## Calculated volume per atom and electron–phonon coupling constant of crystals that contain rhodium

The following table contains the volume per atom and electron–phonon coupling constant of 7 crystals that contain rhodium. These values were obtained by calculation with r2SCAN, run in the unnamed plane-wave code.

\begin{tabular}{lrr}
\hline
crystal & volume per atom (Å³) & electron–phonon coupling λ \\
\hline
AuRh (P4/mmm) & 15.529 & 0.486 \\
RhSn2 (fluorite) & 21.299 & 0.469 \\
PtRh3 (Cu3Au type) & 14.096 & 0.437 \\
AuRh (P4/nmm) & 15.669 & 0.404 \\
Al3RhRu2 (P4/mmm) & 13.230 & 0.309 \\
Al3Ni2Rh (P4/mmm) & 12.265 & 0.263 \\
Al3RhIr2 (P4/mmm) & 13.331 & 0.140 \\
\hline
\end{tabular}

The electron–phonon coupling constant ranged from 0.140 for Al3RhIr2 to 0.486 for AuRh (P4/mmm). A larger electron–phonon coupling constant was usually found in the crystals whose volume per atom was larger. This tendency did not hold for RhSn2 and AuRh (P4/mmm). Although RhSn2 had the larger volume per atom (21.299 Å³ against 15.529 Å³), its electron–phonon coupling constant of 0.469 was smaller than the 0.486 of AuRh (P4/mmm). Splitting the table gave a mean electron–phonon coupling constant of 0.237 for the 3 crystals that contain aluminium and of 0.449 for the others. The electron–phonon coupling constant of Al3RhRu2 was 0.309 and that of Al3RhIr2 was 0.140, a clear difference, while their volume per atom was nearly equal at 13.230 Å³ and 13.331 Å³.